Crystals that contain molybdenum and their calculated volume per atom and density

For 15 crystals that contain molybdenum, the table reports volume per atom and density as obtained from calculations with r2SCAN. These calculations were carried out in the unnamed plane-wave code. The mean atomic mass is not a calculated result. It follows directly from the chemical formula.

| crystal | volume per atom (Å³) | mean atomic mass (u) | density (g/cm³) |
|---|---|---|---|
| W3Mo2 (Fmmm) | 15.804 | 148.68 | 15.622 |
| TaMo2 (I4/mmm) | 16.318 | 124.28 | 12.647 |
| InMo3Te3 (P6_3/m) | 26.224 | 112.21 | 7.105 |
| PtRhMo6 (Pm-3) | 15.348 | 109.21 | 11.816 |
| WMoN (Imma) | 12.129 | 97.93 | 13.408 |
| RhMo3 (Pm-3n) | 15.201 | 97.69 | 10.671 |
| NbRuMo2 (P4/mmm) | 15.640 | 96.47 | 10.242 |
| Hf3Al2MoN2 (P3m1) | 14.985 | 89.17 | 9.882 |
| WMoSi3Ge (Amm2) | 13.793 | 72.78 | 8.762 |
| CsInMoS4 (F-43m) | 54.737 | 67.42 | 2.045 |
| TaMo3N4 (C2/m) | 10.198 | 65.60 | 10.682 |
| Ti3Co7Mo3 (R3m) | 12.499 | 64.92 | 8.625 |
| Cr2WMoN4 (P2/m) | 9.060 | 54.98 | 10.077 |
| WMoO6 (P4/nmm) | 14.051 | 46.97 | 5.551 |
| MgMoN2 (P6_3/mmc) | 9.645 | 37.07 | 6.382 |

- W3Mo2 shows the highest density in the table, with 15.622 g/cm³. CsInMoS4 lies at the other end, with 2.045 g/cm³.
- Where the mean atomic mass is higher, the density is usually higher as well.
- InMo3Te3 runs against this tendency when compared with TaMo3N4. Its mean atomic mass is higher, with 112.21 u as opposed to 65.60 u. Its density, however, is lower, with 7.105 g/cm³ as opposed to 10.682 g/cm³.
- A heavier mean atomic mass raises density, and a larger volume per atom lowers it. For InMo3Te3 the second effect dominates, with 26.224 Å³ against 10.198 Å³ for TaMo3N4. It is therefore less dense than TaMo3N4.

These calculations leave open whether each crystal can be prepared. A number of them exist only on paper.